Calculated refractive index, volume per atom, band gap and static permittivity of crystals of three elements

For 9 crystals of three elements, I calculated the refractive index, volume per atom, band gap and static permittivity with r2SCAN in the unnamed code. The results are in the table below.

| crystal | structure | long-wavelength refractive index | volume per atom (Å³) | band gap (eV) | static relative permittivity |
|---|---|---|---|---|---|
| MgBe2N2 | P-3m1 | 2.09 | 7.572 | 4.79 | 11.6 |
| Ba4Ta2O9 | P6_3/m | 1.91 | 17.723 | 4.59 | 17.0 |
| Al11InO17 | P6_3/mmc | 1.75 | 10.691 | 4.05 | 14.5 |
| Sr4CaO5 | I4/m | 1.88 | 16.504 | 3.87 | 19.3 |
| Mg3SeS2 | Cmcm | 2.28 | 18.639 | 3.73 | 14.1 |
| MgGeO3 | Cmcm | 1.91 | 9.095 | 3.68 | 20.5 |
| AlGa5N6 | R3 | 2.28 | 11.209 | 2.75 | 9.6 |
| Al4As3P | Amm2 | 2.82 | 22.273 | 1.66 | 10.0 |
| ScInN2 | R3m | 2.54 | 14.989 | 1.60 | 11.9 |

The largest band gap belongs to MgBe2N2 (4.79 eV), and the smallest band gap to ScInN2 (1.60 eV). Crystals with a larger band gap tend, on the whole, to have a lower refractive index. For MgBe2N2 and Sr4CaO5 the tendency is reversed. The band gap is 4.79 eV for MgBe2N2 and 3.87 eV for Sr4CaO5, while the refractive index is 2.09 and 1.88, so that the refractive index of MgBe2N2 is higher despite its larger band gap. Averaged over the 4 crystals that contain oxygen, the band gap is 4.05 eV. For the remaining crystals it is 2.91 eV.